Below are 9 crystals that contain molybdenum with their maximum zone-centre phonon frequency without LO shift and Debye temperature. All values were calculated with PET-OMAD-S in UPET 0.3.1.

```
crystal,structure,"max. phonon at Γ, no LO shift (cm⁻¹)",elastic Debye temperature (K)
TiNbMo2,Imm2,270.72,343.06
PtWMo2,P4/mmm,220.76,359.51
W2Mo5,C2/m,242.81,372.21
HfAg2MoO6,R-3,834.95,409.26
ZrTiMo2Si4,Pmm2,434.54,446.12
HfMoSi4,Cmme,365.10,484.38
WMoSi2Ge2,Cmmm,375.13,538.25
ZrTaMoSi6,P2,394.77,550.09
Mo3B2C,Amm2,1171.73,590.89
```

Of all the crystals here, Mo3B2C has the highest Debye temperature (590.89 K) and TiNbMo2 the lowest (343.06 K). On the whole, crystals with a higher Debye temperature also have a higher maximum zone-centre phonon frequency without LO shift, though not without exceptions.

There are exceptions, such as WMoSi2Ge2 compared with HfAg2MoO6. The Debye temperature is higher for WMoSi2Ge2, at 538.25 K rather than 409.26 K, and yet the maximum zone-centre phonon frequency without LO shift is lower, at 375.13 cm⁻¹ rather than 834.95 cm⁻¹. The mean Debye temperature is 504.71 K for the 4 crystals that contain silicon and 414.99 K for all the others.